This table gives 12 films with (0001) faces with their mean nearest-neighbour distance, surface energy, work function and density of states near the Fermi level, calculated in Quantum ESPRESSO with PBE.

```
crystal      crystal structure    film  mean nearest-neighbour distance (Å)  surface energy (J/m²)  work function (eV)  DOS within 0.2 eV of the Fermi level (states/eV per atom)
Co(0001)                   hcp   6.0 Å                                2.453                  2.149                 5.0                                                      1.194
NbSi2(0001)             P6_422  11.0 Å                                2.591                  2.282                 4.1                                                      0.788
Ru(0001)                   hcp   8.6 Å                                2.602                  2.680                 5.0                                                      1.263
Tc(0001)                   hcp  17.6 Å                                2.622                  2.223                 4.7                                                      0.856
Zn(0001)                   hcp   7.4 Å                                2.625                  0.283                 4.2                                                      0.206
NbGe2(0001)             P6_222   9.1 Å                                2.641                  1.748                 4.2                                                      0.871
CuAu2(0001)              P-3m1  20.1 Å                                2.681                  0.573                 4.9                                                      0.290
LiAg2(0001)              P-3m1  13.7 Å                                2.751                  0.573                 4.0                                                      0.298
Mg3Au(0001)           P6_3/mmc   4.3 Å                                2.769                  0.813                 3.0                                                      0.374
WPb2(0001)              P6_222   7.6 Å                                2.919                  0.593                 4.2                                                      1.344
Tl(0001)                   hcp   8.3 Å                                3.481                  0.274                 3.6                                                      0.813
La(0001)              P6_3/mmc  15.2 Å                                3.651                  0.689                 3.1                                                      1.700
```

With mean nearest-neighbour distance at 2.591 Å for NbSi2(0001) and 2.602 Å for Ru(0001), work function still separates them: 4.1 eV and 5.0 eV. Crystals with a larger mean nearest-neighbour distance mostly have a smaller work function, with some exceptions. One exception: the mean nearest-neighbour distance of CuAu2(0001) is larger than that of NbSi2(0001), 2.681 Å against 2.591 Å, yet its work function, 4.9 eV, is larger than 4.1 eV.